This table holds calculated band gaps for 17 crystals of space group Cm that contain sulfur. The method was PBE, run in Quantum ESPRESSO 7.5. Mean atomic mass comes from the chemical formula alone. No calculation was needed for it.

```
crystal        band gap (eV)  mean atomic mass (u)
SnPbTeS                0.318                   121
ZnHgTeS                0.000                   106
Zn4TeSeS2              0.923                    67
Bi2CS                  0.000                   116
Cd2TeS                 0.410                    96
GaCd2CuS4              0.000                    61
Mg3Hg3SeS5             0.625                    76
Cd3HgS4                0.584                    83
SiGe2PbS5              0.625                    60
CdSiGe2S5              0.211                    50
Mg4ZnCd3Se3S5          1.749                    56
Li3PSe3S               2.000                    40
ScAlGaInS6             1.255                    45
Zn3Hg2Te2Se2S          0.000                   104
ZnCd4Te2Se2S           0.363                    96
Mg5Cd3Se3S5            1.831                    53
Cd4Se3S                0.587                    90
```

For the 3 crystals that contain magnesium, the band gap averages 1.402 eV. For all the others it averages 0.520 eV. Here band gap and mean atomic mass mostly move in opposite directions. A larger band gap usually comes with a lower mean atomic mass. Mg3Hg3SeS5 and CdSiGe2S5 break the pattern. With 0.625 eV against 0.211 eV, Mg3Hg3SeS5 has the larger band gap. Its mean atomic mass of 76 u is higher than the 50 u of CdSiGe2S5. The same happens with Cd2TeS and GaCd2CuS4. Of the two, Cd2TeS has the larger band gap: 0.410 eV as against 0.000 eV. But the mean atomic mass of Cd2TeS is higher than that of GaCd2CuS4, at 96 u as against 61 u. PBE usually gives band gaps that are smaller than those measured.